### Crystals that contain tungsten: density, mean nearest-neighbour distance, c-axis product of resistivity and mean free path and basal-plane Drude plasma energy

The table lists density, mean nearest-neighbour distance, c-axis product of resistivity and mean free path and basal-plane Drude plasma energy for 13 crystals that contain tungsten, all calculated with PBEsol in VASP.

<table>
<tr><th>crystal</th><th>structure</th><th>density (g/cm³)</th><th>mean nearest-neighbour distance (Å)</th><th>c-axis product of resistivity and mean free path (×10⁻¹⁶ Ω m²)</th><th>basal-plane Drude plasma energy (eV)</th></tr>
<tr><td>TaNbW2</td><td>P4mm</td><td>16.129</td><td>2.759</td><td>7.74</td><td>7.894</td></tr>
<tr><td>W4Mo</td><td>R-3m</td><td>17.633</td><td>2.729</td><td>7.75</td><td>7.698</td></tr>
<tr><td>WMo</td><td>P4/nmm</td><td>14.959</td><td>2.719</td><td>7.62</td><td>7.603</td></tr>
<tr><td>AgW2</td><td>I4/mmm</td><td>16.542</td><td>2.667</td><td>12.44</td><td>7.588</td></tr>
<tr><td>TaW2</td><td>CdI2 type</td><td>18.710</td><td>2.754</td><td>8.45</td><td>7.363</td></tr>
<tr><td>TaWMo</td><td>I4mm</td><td>15.813</td><td>2.734</td><td>10.58</td><td>7.212</td></tr>
<tr><td>TaWN2</td><td>P-6m2</td><td>15.735</td><td>2.194</td><td>8.51</td><td>5.930</td></tr>
<tr><td>WMoC</td><td>I4_1md</td><td>13.288</td><td>2.066</td><td>11.75</td><td>4.939</td></tr>
<tr><td>FeW</td><td>P4/nmm</td><td>14.979</td><td>2.531</td><td>7.82</td><td>4.741</td></tr>
<tr><td>WMoSiB</td><td>P3m1</td><td>10.320</td><td>2.323</td><td>8.14</td><td>4.713</td></tr>
<tr><td>ZrWN</td><td>P4/nmm</td><td>11.268</td><td>2.193</td><td>14.42</td><td>4.480</td></tr>
<tr><td>TaWMoAs3</td><td>P3m1</td><td>11.650</td><td>2.552</td><td>11.07</td><td>3.910</td></tr>
<tr><td>NbWCN</td><td>P3m1</td><td>11.934</td><td>2.186</td><td>54.96</td><td>2.256</td></tr>
</table>

As a rule, though with exceptions, the basal-plane Drude plasma energy is higher in crystals whose density is higher. Not every pair follows the tendency. The density of TaW2 is higher than that of TaNbW2 (18.710 g/cm³ versus 16.129 g/cm³), while its basal-plane Drude plasma energy of 7.363 eV is lower than the 7.894 eV of TaNbW2. One more exception: TaWMo has a higher density than WMo (15.813 g/cm³ against 14.959 g/cm³), and yet its basal-plane Drude plasma energy of 7.212 eV is lower than WMo's 7.603 eV. WMo and FeW have nearly the same density (14.959 g/cm³ and 14.979 g/cm³), but their basal-plane Drude plasma energy differs clearly: 7.603 eV against 4.741 eV. The 3 crystals that contain nitrogen have a mean basal-plane Drude plasma energy of 4.222 eV, against 6.366 eV for the rest.

Calculations of this type leave open whether all these crystals can be made, and a number of them exist only on paper.